**Density of states near the Fermi level and outward shift of the neighbours of point defects in crystals that contain lanthanum, computed values**

For 18 point defects in crystals that contain lanthanum, the density of states near the Fermi level and outward shift of the neighbours given here were obtained from r2SCAN calculations carried out with the unnamed code.

| crystal | crystal structure | defect | DOS within 0.4 eV of the Fermi level (states/eV per atom) | mean outward shift of neighbours (Å) |
|---|---|---|---|---|
| La2CuIr4Si3 | P-4m2 | Si vacancy (5-fold site), cell of 29 atoms | 0.447 | 0.10 |
| LaYNi2C4 | Pmm2 | La-on-Y antisite, cell of 32 atoms | 0.333 | 0.08 |
| LaGa3Pd2 | P6/mmm | Ga-on-Pd antisite, cell of 36 atoms | 0.356 | 0.05 |
| LaRu4P12 | Im-3 | Ru-on-P antisite, cell of 34 atoms | 0.264 | 0.03 |
| La2Al2GaAs | Imm2 | La-on-Ga antisite, cell of 30 atoms | 0.404 | 0.02 |
| LaS | rock salt | La vacancy, cell of 31 atoms | 0.514 | 0.02 |
| LaY | R3m | La vacancy (site 2 of 3), cell of 23 atoms | 1.516 | 0.00 |
| La3AlO | Pm-3m | La vacancy, cell of 39 atoms | 0.622 | 0.00 |
| La2BiTe | I4_1/amd | Bi-on-Te antisite, cell of 32 atoms | 0.462 | −0.01 |
| LaFeSi | P4/nmm | La vacancy, cell of 23 atoms | 0.772 | −0.01 |
| LaB5C | P4mm | La vacancy, cell of 55 atoms | 0.183 | −0.02 |
| La2MgIn9 | P-3m1 | Mg-on-In antisite (next to 8 In, 3 La and 1 Mg), cell of 36 atoms | 0.466 | −0.02 |
| LiLaIn6 | P4/mmm | In vacancy (next to 8 In and 4 La), cell of 31 atoms | 0.455 | −0.03 |
| La2Al2I | P6_3/mmc | I vacancy, cell of 29 atoms | 0.516 | −0.06 |
| LaSi2 | I4_1/amd | Si vacancy, cell of 29 atoms | 0.408 | −0.08 |
| LaScPd6 | P4/mmm | La vacancy, cell of 31 atoms | 0.597 | −0.10 |
| LaCu2Ge2 | I4/mmm | Ge vacancy, cell of 24 atoms | 0.337 | −0.12 |
| LaBC | I4mm | B vacancy, cell of 23 atoms | 0.403 | −0.34 |

- No consistent pattern links the density of states near the Fermi level to the outward shift of the neighbours among the crystals listed.
- At one end of the range stands the Si vacancy in La2CuIr4Si3, whose outward shift of the neighbours of 0.10 Å is the largest in the table, and at the other end the B vacancy in LaBC, with −0.34 Å.
- The La-on-Y antisite in LaYNi2C4 and the Ge vacancy in LaCu2Ge2 nearly match in density of states near the Fermi level, at 0.333 states/eV per atom and 0.337 states/eV per atom, but not in outward shift of the neighbours, where they give 0.08 Å and −0.12 Å.